# Calculated formation energy and volume per atom for crystals of space group P2_1/m

For 15 crystals of space group P2_1/m, the formation energy and volume per atom were calculated with PBE using SIESTA, and the results are given below.

| crystal | formation energy (eV/atom) | volume per atom (Å³) |
|---|---|---|
| BaNaLi4Si2 | -0.18 | 23.2 |
| BaNiPdAs2 | -0.70 | 21.5 |
| HfVO4 | -2.87 | 17.9 |
| NbMoS3 | -1.01 | 17.4 |
| LaScO3 | -3.55 | 16.3 |
| Pt4Si3Ge | -0.60 | 15.9 |
| Pd4Si3Ge | -0.50 | 15.6 |
| LaYO3 | -3.54 | 15.3 |
| NiPtSiGe | -0.43 | 14.8 |
| NiIrSiGe | -0.44 | 14.4 |
| NiPdSi2 | -0.47 | 13.8 |
| ZrHf2C3 | -1.01 | 12.8 |
| Ni4Si3Ge | -0.42 | 12.6 |
| Al3CoNi2 | -0.62 | 12.0 |
| Sc3InN4 | -1.55 | 12.0 |

For these crystals, knowing the formation energy says little about the volume per atom. The formation energy of BaNaLi4Si2, -0.18 eV/atom, is the highest value in the table, and that of LaScO3, -3.55 eV/atom, is the lowest.